Crystals that contain vanadium: net spin moments per atom

The net spin moments per atom shown for these 9 crystals that contain vanadium come from LDA calculations run in Quantum ESPRESSO 7.5. Before these calculations, the structures had been relaxed with r2SCAN. The column of mean atomic mass is taken from the formula of each crystal.

| crystal | net moment per atom (μB) | mean atomic mass (u) |
|---|---|---|
| BaSrHfVO6 (F-43m) | 0.098 | 55.04 |
| BaSrZrVO6 (F-43m) | 0.091 | 46.31 |
| TaNb2VO8 (Cmm2) | 0.241 | 45.47 |
| ZrVN2 (P4/mmm) | 0.179 | 42.55 |
| HfTi2VO8 (Imm2) | 0.083 | 37.76 |
| VCrO3 (R3c) | 0.996 | 30.19 |
| VO2 (P2_1/c) | 0.328 | 27.65 |
| VCrF6 (R-3) | 0.625 | 27.12 |
| Ti3VO8 (Cm) | 0.083 | 26.88 |

The mean atomic mass hardly separates VCrF6 from Ti3VO8 (27.12 u against 26.88 u), while the net spin moment per atom does (0.625 μB against 0.083 μB). Sorting the table by mean atomic mass leaves the net spin moment per atom without a clear pattern.